Entries: 19 crystals that contain oxygen. Columns: band gap, formation energy and maximum atomic spin moment, as calculated with PBEsol in GPAW 26.7.0.

| crystal | band gap (eV) | formation energy (eV/atom) | max. spin moment of an atom (μB) |
|---|---|---|---|
| BaFePbBiO6 (F-43m) | 0.0 | -1.490 | 2.5 |
| YCrO3 (cubic perovskite) | 0.0 | -2.586 | 2.5 |
| SrCaHfIrO6 (I-4) | 0.0 | -2.535 | 0.5 |
| MgCo4O5 (I-4) | 0.0 | -1.029 | 2.5 |
| MgNi2O4 (I4_1/a) | 0.0 | -1.347 | 0.7 |
| Ca2FeCuO4 (P4/mmm) | 0.0 | -1.919 | 2.6 |
| Sr2TiMnO6 (P4/mmm) | 0.0 | -2.783 | 2.6 |
| NbV3O8 (Pmmm) | 0.0 | -2.440 | 1.2 |
| Ti2VWO8 (Cm) | 0.0 | -2.598 | 1.6 |
| Fe3O4 (Fd-3m) | 0.0 | -1.261 | 3.5 |
| BaMn3O4 (Cmmm) | 0.0 | -1.551 | 3.4 |
| RuPbSO3 (Amm2) | 0.0 | -0.678 | 0.7 |
| NbFeIr2O8 (Imm2) | 0.0 | -1.462 | 0.9 |
| Sr2Mn2O5 (P4/mmm) | 0.0 | -2.253 | 3.1 |
| TaVO4 (P-4m2) | 0.0 | -2.485 | 1.8 |
| Ba2CoCuO6 (P-3m1) | 0.0 | -1.595 | 0.8 |
| Sr2NiTeO6 (I4/m) | 0.2 | -1.927 | 1.6 |
| CrO2 (fluorite) | 0.6 | -1.702 | 2.1 |
| Sc2FeSbO6 (Cm) | 0.6 | -2.257 | 3.8 |

Of all entries, RuPbSO3 has the highest formation energy at -0.678 eV/atom, while Sr2TiMnO6 has the lowest at -2.783 eV/atom. This table shows no consistent relation between the band gap and the formation energy. Averaged over the 3 crystals that contain vanadium, the formation energy is -2.508 eV/atom, against -1.773 eV/atom for the remaining ones.